Below are 12 crystals of space group Pm-3m that contain sulfur. For each one the table gives the lattice parameter a, Young's modulus and transverse speed of sound, as calculated with MACE-MPA-0 in MACE.

<table>
<tr><th>crystal</th><th>a (Å)</th><th>Young's modulus (GPa)</th><th>transverse speed of sound (km/s)</th></tr>
<tr><td>Li8Se3S</td><td>5.971</td><td>65</td><td>3.302</td></tr>
<tr><td>Li8SeS3</td><td>5.810</td><td>70</td><td>3.916</td></tr>
<tr><td>Mg3PbS4</td><td>5.487</td><td>84</td><td>2.845</td></tr>
<tr><td>Sr4Te3S</td><td>6.580</td><td>56</td><td>2.248</td></tr>
<tr><td>Ge4Se3S</td><td>5.616</td><td>86</td><td>2.532</td></tr>
<tr><td>LaNd3S4</td><td>5.786</td><td>101</td><td>2.546</td></tr>
<tr><td>Ba4S3O</td><td>6.293</td><td>65</td><td>2.422</td></tr>
<tr><td>Lu3ScS4</td><td>5.361</td><td>128</td><td>2.563</td></tr>
<tr><td>Pb4Se3S</td><td>6.183</td><td>57</td><td>1.701</td></tr>
<tr><td>Sn4Se3S</td><td>6.007</td><td>53</td><td>1.876</td></tr>
<tr><td>Ge4TeS3</td><td>5.609</td><td>88</td><td>2.662</td></tr>
<tr><td>LuSc3S4</td><td>5.263</td><td>143</td><td>3.362</td></tr>
</table>

The highest Young's modulus in the table belongs to LuSc3S4 (143 GPa). The lowest Young's modulus belongs to Sn4Se3S (53 GPa). A higher Young's modulus mostly comes with a smaller lattice parameter a in this table, though not in every case.

Counterexample: LaNd3S4, Young's modulus 101 GPa, lattice parameter a 5.786 Å, against Mg3PbS4, Young's modulus 84 GPa, lattice parameter a 5.487 Å. The Young's modulus is higher for LaNd3S4, the lattice parameter a larger. The same happens with Ba4S3O and Sn4Se3S: Ba4S3O has a higher Young's modulus than Sn4Se3S (65 GPa vs. 53 GPa) but a larger lattice parameter a (6.293 Å vs. 6.007 Å).